### Crystals that contain titanium: minimum optical phonon frequency, volume per atom and Fermi velocity

This table covers 10 crystals that contain titanium. Its columns give the minimum optical phonon frequency, volume per atom and Fermi velocity, computed with LDA using CP2K.

| crystal | min. optical phonon at Γ (cm⁻¹) | volume per atom (Å³) | mean Fermi velocity (×10⁵ m/s) |
|---|---|---|---|
| TiInP2 (P4/mmm) | -79.89 | 17.64 | 5.371 |
| ZrTi2N (Cmmm) | 181.80 | 14.31 | 3.705 |
| TiVSi2 (P4/mmm) | 115.23 | 14.61 | 2.925 |
| TiAl (P4/nmm) | 92.43 | 15.55 | 2.729 |
| TiSnN2 (R-3m) | -191.18 | 11.80 | 2.726 |
| Ti2InAg (P4mm) | 121.19 | 17.16 | 2.594 |
| TiCo2Sn (Heusler) | 198.03 | 13.14 | 2.584 |
| TiVGe2 (P4/mmm) | 88.40 | 15.49 | 2.581 |
| TiCo2Bi (Heusler) | -72.22 | 13.94 | 1.536 |
| KTiPCl (R3m) | 115.78 | 20.78 | 1.191 |

TiCo2Sn has the highest minimum optical phonon frequency here, 198.03 cm⁻¹. TiSnN2 has the lowest, -191.18 cm⁻¹. The Fermi velocity and the minimum optical phonon frequency do not track each other here. Knowing one tells you little about the other. If you see a negative phonon frequency below, read it as imaginary. Imaginary frequencies mean the structure is not stable. It would not stay in this form.